In the following table, 13 crystals that contain chromium are compared by their maximum atomic spin moments, as calculated with BLYP in SIESTA 5.4.2. For the relaxation of the structures, which was done first, PBE was used. Values of the mean atomic mass come from the chemical formula alone and are not outputs of the calculations.

```
crystal            mean atomic mass (u)  max. spin moment of an atom (μB)
VCr2AlO6 (R3)                     27.79                               2.8
SrCr2As2 (I4/mmm)                 68.29                               2.5
ZnCr2S4 (spinel)                  42.52                               3.0
Cr2CdS4 (spinel)                  49.23                               3.0
CrSe (NiAs type)                  65.48                               3.8
Cr4FeCuS8 (F-43m)                 41.70                               3.3
ZnCr4CdS8 (F-43m)                 45.88                               3.0
VCr4CuS8 (F-43m)                  41.35                               3.0
CrGeTe2 (Pnnm)                    94.96                               3.8
CrFeCN (P-6m2)                    33.46                               2.1
Cr4AlCuS8 (F-43m)                 39.64                               3.0
CrFeC2 (P-6m2)                    32.97                               1.5
CrFeN2 (P3m1)                     33.96                               1.8
```

Averaged over the 4 crystals that contain iron, the maximum atomic spin moment is 2.2 μB. The remaining crystals give a mean of 3.1 μB. Across the table, the maximum atomic spin moment is usually larger where the mean atomic mass is higher. Compared with Cr4FeCuS8, SrCr2As2 has a higher mean atomic mass (68.29 u versus 41.70 u) but a smaller maximum atomic spin moment (2.5 μB versus 3.3 μB), contrary to the general pattern.